Calculated maximum shift of a host atom and outward shift of the neighbours for point defects in crystals that contain nitrogen

This table holds maximum shift of a host atom and outward shift of the neighbours of 13 point defects in crystals that contain nitrogen, each computed with PET-OMAD-S using UPET 0.3.1.

```
crystal    crystal structure                                               defect  max. shift of a host atom (Å)  mean outward shift of neighbours (Å)
W4MoN5                 P-6m2            N vacancy (site 3 of 3), cell of 39 atoms                           0.06                                -0.058
WMo3N4                 P-3m1           Mo vacancy (site 2 of 2), cell of 31 atoms                           0.09                                 0.004
Hf2Ti3N5              I4/mmm  N vacancy (next to 5 Hf and 1 Ti), cell of 49 atoms                           0.05                                 0.009
Nb2CN                   R-3m                          N vacancy, cell of 27 atoms                           0.05                                 0.016
W3Mo2N5                P-6m2            W vacancy (site 2 of 2), cell of 39 atoms                           0.17                                 0.025
TaWMoN3                 P3m1                          W vacancy, cell of 23 atoms                           0.12                                 0.060
Ti5CN4                  C2/m           Ti vacancy (next to 6 N), cell of 29 atoms                           0.11                                 0.072
Zr2Hf2C3N               R-3m                         Zr vacancy, cell of 31 atoms                           0.08                                 0.075
Zr4C3N                 Pm-3m                          C vacancy, cell of 31 atoms                           0.09                                 0.084
Hf2CN                 P4/mmm   Hf vacancy (next to 2 C and 4 N), cell of 31 atoms                           0.10                                 0.089
YSc5N6                 P-3m1            N vacancy (site 3 of 3), cell of 35 atoms                           0.12                                 0.115
Ta5NbN6                   Cm           Ta vacancy (site 1 of 4), cell of 23 atoms                           0.26                                 0.151
AlGaPN                  P3m1                    P-on-N antisite, cell of 36 atoms                           0.33                                 0.281
```

The outward shift of the neighbours is largest for the P-on-N antisite in AlGaPN and smallest for the N vacancy in W4MoN5, at 0.281 Å and -0.058 Å. As a rule, though not without exceptions, a crystal with a larger outward shift of the neighbours also has a larger maximum shift of a host atom.

The C vacancy in Zr4C3N and the W vacancy in W3Mo2N5 run against this: the C vacancy in Zr4C3N has the larger outward shift of the neighbours (0.084 Å against 0.025 Å), yet its maximum shift of a host atom is smaller, 0.09 Å against 0.17 Å. Of the entries, 4 contain molybdenum. Their outward shift of the neighbours averages 0.008 Å, that of the others 0.099 Å.